We report the volume per atom and net spin moment per atom of 6 crystals that contain calcium, calculated at the LDA level with SIESTA. Unlike the other columns, the mean atomic mass is determined by the formula and not by calculation.

| crystal | structure | mean atomic mass (u) | volume per atom (Å³) | net moment per atom (μB) |
|---|---|---|---|---|
| CaMnO3 | Pnma | 28.60 | 9.910 | 0.6 |
| Ca3FeN3 | P6_3/m | 31.16 | 14.813 | 0.0 |
| CaFeO2 | P4/mmm | 31.98 | 10.844 | 0.7 |
| CaCoO2 | P4/mmm | 32.75 | 10.737 | 0.4 |
| Ca2VSbO6 | I4/m | 34.89 | 11.509 | 0.2 |
| SrCaRu2O6 | Amm2 | 42.58 | 11.132 | 0.0 |

Despite an almost identical volume per atom, at 10.844 Å³ for CaFeO2 and 10.737 Å³ for CaCoO2, the two crystals differ markedly in net spin moment per atom: 0.7 μB against 0.4 μB. In broad terms, the net spin moment per atom tends to be smaller where the volume per atom is larger. One exception is CaFeO2 relative to CaMnO3. The volume per atom is 10.844 Å³ for CaFeO2 and 9.910 Å³ for CaMnO3, but the net spin moment per atom of CaFeO2, 0.7 μB, is larger than the 0.6 μB of CaMnO3. Volumes obtained with LDA tend to fall slightly below experimental values, so the corresponding densities are somewhat overestimated.